For 19 films with (111) faces, we calculated the electron affinity and ionisation energy with PBEsol, using Quantum ESPRESSO 7.5. The results are collected in the table below.

| crystal | crystal structure | film | electron affinity (eV) | ionisation energy (eV) |
|---|---|---|---|---|
| SrF2(111) | fluorite | 13.2 Å | 1.250 | 7.75 |
| CaBrCl(111) | – | 8 Å, Br at the surface | 2.526 | 7.40 |
| CaCl2(111) | – | 8 Å, Cl at the surface | 2.107 | 7.34 |
| Cs2GeCl6(111) | Fm-3m | 17.7 Å | 4.299 | 6.54 |
| CaClF(111) | – | 8 Å, F at the surface | 1.532 | 6.27 |
| Na2PtH6(111) | Fm-3m | 12.5 Å | 2.118 | 5.74 |
| Cs2SnI6(111) | Fm-3m | 13.3 Å | 5.379 | 5.62 |
| Ag2O(111) | Pn-3m | 8.1 Å | 4.570 | 5.14 |
| Cu2O(111) | Pn-3m | 7.4 Å | 4.257 | 4.88 |
| Si(111) | diamond | 12.6 Å, H-capped | 3.875 | 4.74 |
| Li8Ag2O5(111) | – | 13 Å, Ag at the surface | 4.596 | 4.71 |
| MoO2(111) | – | 8 Å, O at the surface | 4.519 | 4.67 |
| Li2S(111) | antifluorite | 13.1 Å | 1.141 | 4.63 |
| Sn(111) | diamond | 11.3 Å, H-capped | 4.472 | 4.55 |
| Na3LiO2(111) | – | 13 Å, Li at the surface | 2.139 | 4.28 |
| Na2Te(111) | antifluorite | 8.4 Å | 1.992 | 4.18 |
| Li8Cu2O5(111) | – | 13 Å, Cu at the surface | 3.844 | 3.95 |
| C(111) | diamond | 6.2 Å, H-capped | 0.923 | 3.84 |
| Na2Li8O5(111) | – | 13 Å, Na at the surface | 1.480 | 1.66 |

The electron affinity and the ionisation energy do not appear to be related in any systematic way here.